# Results for crystals that contain gold: Fermi velocity, density and density of states near the Fermi level

Calculated values of Fermi velocity, density and density of states near the Fermi level are given below for 8 crystals that contain gold. All calculations were performed with PBE+D3(BJ) in CP2K.

| crystal | structure | mean Fermi velocity (×10⁵ m/s) | density (g/cm³) | DOS within 0.2 eV of the Fermi level (states/eV per atom) |
|---|---|---|---|---|
| InAuSb2 | R3m | 6.018 | 7.16 | 0.63 |
| In2Au | antifluorite | 11.477 | 9.91 | 0.35 |
| InAuO2 | P4mm | 2.246 | 10.08 | 0.64 |
| InAu | R-3m | 12.805 | 11.79 | 0.35 |
| InAgAu2 | P-6m2 | 10.280 | 11.92 | 0.29 |
| AgAu2Ge | P-6m2 | 8.186 | 12.12 | 0.45 |
| InAgAu2 | F-43m | 13.189 | 14.13 | 0.27 |
| CuAu2 | P-3m1 | 11.269 | 16.30 | 0.29 |

The density ranges from 7.16 g/cm³ for InAuSb2 to 16.30 g/cm³ for CuAu2. Where the density is higher, the density of states near the Fermi level is usually lower.

An exception is seen for AgAu2Ge and In2Au: AgAu2Ge has the higher density of the two (12.12 g/cm³ against 9.91 g/cm³), yet its density of states near the Fermi level is higher (0.45 states/eV per atom against 0.35 states/eV per atom). A similar density, 11.92 g/cm³ for InAgAu2 (P-6m2) and 12.12 g/cm³ for AgAu2Ge, is accompanied by a clearly different density of states near the Fermi level: 0.29 states/eV per atom and 0.45 states/eV per atom respectively.